### Palladium vacancies and their defect formation energy and maximum shift of a host atom

The defect formation energy and maximum shift of a host atom of 10 palladium vacancies are given below. Each value is a calculated result. The calculations used PET-OMat-S in UPET.

| crystal | crystal structure | defect | defect formation energy (eV) | max. shift of a host atom (Å) |
|---|---|---|---|---|
| Cs2PdCl4 | P4/mmm | Pd vacancy, cell of 27 atoms | 3.281 | 0.466 |
| PdAs2 | Pa-3 | Pd vacancy, cell of 23 atoms | 2.325 | 0.119 |
| ScPd3 | Cu3Au type | Pd vacancy, cell of 31 atoms | 1.655 | 0.032 |
| FePd3 | Cu3Au type | Pd vacancy, cell of 31 atoms | 1.575 | 0.067 |
| MnFePd6 | Fm-3m | Pd vacancy, cell of 31 atoms | 1.557 | 0.059 |
| Pd4Mo | R-3m | Pd vacancy (next to 12 Pd), cell of 34 atoms | 1.312 | 0.044 |
| Pd2Si | I4/mmm | Pd vacancy, +1.5% biaxial strain in the (001) plane, cell of 23 atoms | 0.929 | 0.040 |
| PdPt | R-3m | Pd vacancy, cell of 31 atoms | 0.857 | 0.060 |
| Pd3Sn | Cu3Au type | Pd vacancy, cell of 31 atoms | 0.556 | 0.041 |
| Al3Pd5 | Pbam | Pd vacancy (next to 5 Al and 7 Pd), cell of 31 atoms | 0.217 | 0.189 |

In this table, the maximum shift of a host atom and the defect formation energy show no clear relation. The highest defect formation energy belongs to the Pd vacancy in Cs2PdCl4, with 3.281 eV. The lowest belongs to the Pd vacancy in Al3Pd5, with 0.217 eV.